### Crystals of space group R3m that contain carbon: density and lattice parameter a

The table covers 15 crystals of space group R3m that contain carbon. Their density and lattice parameter a were not measured but calculated, using CHGNet 0.3.0 as implemented in the chgnet package.

| crystal | density (g/cm³) | a (Å) |
|---|---|---|
| Si6SnC7 | 3.9 | 3.147 |
| HfVSiC | 8.2 | 3.123 |
| Si3C | 2.8 | 3.277 |
| ZrHfCN | 9.9 | 3.264 |
| NbSi6C7 | 3.7 | 3.124 |
| HfTiCN | 9.5 | 3.156 |
| HfTiSiC | 7.6 | 3.225 |
| HfVCN | 10.1 | 3.112 |
| SiC | 3.2 | 3.095 |
| Zr2Ti2CN3 | 6.2 | 3.166 |
| HfNbCN | 10.6 | 3.192 |
| NaCNO | 1.8 | 3.671 |
| Zr2Nb3C2N3 | 7.5 | 3.205 |
| HfTaCN | 13.9 | 3.184 |
| Si2GeC | 4.0 | 3.311 |

In this set, the lattice parameter a did not follow the density in any clear way. The mean density was 10.0 g/cm³ for the 7 crystals that contain hafnium and 4.1 g/cm³ for the rest. The series HfVCN 10.1 g/cm³, HfNbCN 10.6 g/cm³, HfTaCN 13.9 g/cm³ differed in only one element, taken from successive rows of one group, and its density increased step by step.